Listed below are the Young's modulus, elastic constant C11 and mean nearest-neighbour distance of 10 crystals of space group P6_3mc that contain nitrogen, as calculated using PBEsol and the VASP code.

| crystal | Young's modulus (GPa) | C11 (GPa) | mean nearest-neighbour distance (Å) |
|---|---|---|---|
| LiCSN | 13.6 | 17 | 1.478 |
| CuTeCN | 38.5 | 52 | 1.567 |
| CuSeCN | 40.4 | 53 | 1.509 |
| NaSnN | 85.7 | 162 | 2.295 |
| LiRuN | 94.8 | 282 | 2.055 |
| Y2AlN3 | 102.2 | 180 | 2.064 |
| LiFeN | 122.0 | 299 | 1.916 |
| Ga4SbN3 | 125.5 | 151 | 2.062 |
| AlIn2N3 | 170.9 | 238 | 2.017 |
| MoN | 580.4 | 584 | 2.134 |

- Among the crystals considered, MoN has the highest Young's modulus (580.4 GPa) and LiCSN the lowest (13.6 GPa).
- For most of the crystals, a higher elastic constant C11 goes together with a higher Young's modulus.
- Not all crystals follow this pattern. The elastic constant C11 is higher for LiRuN (282 GPa) than for Ga4SbN3 (151 GPa), whereas the Young's modulus of LiRuN (94.8 GPa) is lower than that of Ga4SbN3 (125.5 GPa).
- Averaged over the 3 crystals that contain carbon, the Young's modulus is 30.8 GPa, and over the others 183.1 GPa.